## Table of minimum direct gaps for crystals of space group I-4m2

VASP was used with mBJ to calculate minimum direct gaps. The calculations cover 12 crystals of space group I-4m2. The table below gives the results. The structures used here come from a prior relaxation with PBE. Mean atomic masses are taken from the chemical formulas. They are not outputs of the calculations. These calculations do not show whether all of the crystals can be made. Some of them exist only on paper.

```
crystal    minimum direct gap (eV)  mean atomic mass (u)
ScVSi2O8                      1.73                  23.3
Si6SnC7                       1.97                  26.5
YAgSO                         2.11                  61.2
LuAgSO                        2.50                  82.7
Al3As2P                       2.54                  43.6
Hf2SiPbO8                     3.18                  60.0
ZrTiO4                        3.41                  33.8
HfTiSi2O8                     3.43                  34.2
ZrSiO4                        4.29                  30.6
Hf2TiSiO8                     4.73                  46.7
Hf2SiSnO8                     5.04                  52.6
Hf2SiGeO8                     6.74                  48.8
```

No clear tendency links the minimum direct gap to the mean atomic mass in these data. LuAgSO and Al3As2P stand close together in minimum direct gap, at 2.50 eV and 2.54 eV. In mean atomic mass they are clearly apart, at 82.7 u and 43.6 u.